## Computed band gap, density and effective electron mass for crystals that contain gallium

The following table gives calculated band gap, density and effective electron mass for 9 crystals that contain gallium. The calculations used PBE and were carried out in VASP 6.6.1.

| crystal | band gap (eV) | density (g/cm³) | electron mass (mₑ) |
|---|---|---|---|
| Ga3InN4 (R3m) | 0.45 | 6.2 | 0.08 |
| GaAgSeS (C2) | 0.54 | 5.0 | 0.09 |
| Sc6Ga2InN9 (P-31m) | 0.93 | 5.3 | 0.46 |
| Sc6GaIn2N9 (P-31m) | 0.98 | 5.5 | 0.49 |
| GaN (zinc blende) | 1.54 | 5.9 | 0.14 |
| Y2Al3GaN6 (Cm) | 1.98 | 4.4 | 0.26 |
| La3Al2GaO9 (P-3m1) | 3.44 | 6.7 | 0.60 |
| Lu4Al3GaO12 (R3) | 3.83 | 7.7 | 0.40 |
| GaP3O9 (Cc) | 4.81 | 3.1 | 0.57 |

Of the crystals listed, La3Al2GaO9 has the largest effective electron mass (0.60 mₑ) and Ga3InN4 has the smallest effective electron mass (0.08 mₑ). In most rows, a larger band gap is paired with a larger effective electron mass. Treat this as a tendency, not a rule. GaN and Sc6Ga2InN9 go against this tendency. The band gap of GaN (1.54 eV) is larger than that of Sc6Ga2InN9 (0.93 eV), yet its effective electron mass (0.14 mₑ) is smaller than the effective electron mass of Sc6Ga2InN9 (0.46 mₑ). Y2Al3GaN6 and Sc6GaIn2N9 are a further exception. The band gap is larger for Y2Al3GaN6 (1.98 eV) than for Sc6GaIn2N9 (0.98 eV), but the effective electron mass does not follow, since 0.26 mₑ for Y2Al3GaN6 is smaller than 0.49 mₑ for Sc6GaIn2N9.

As a rule, PBE underestimates band gaps compared with measurement. These results do not establish that each crystal can be made. Some of them exist only as calculated structures.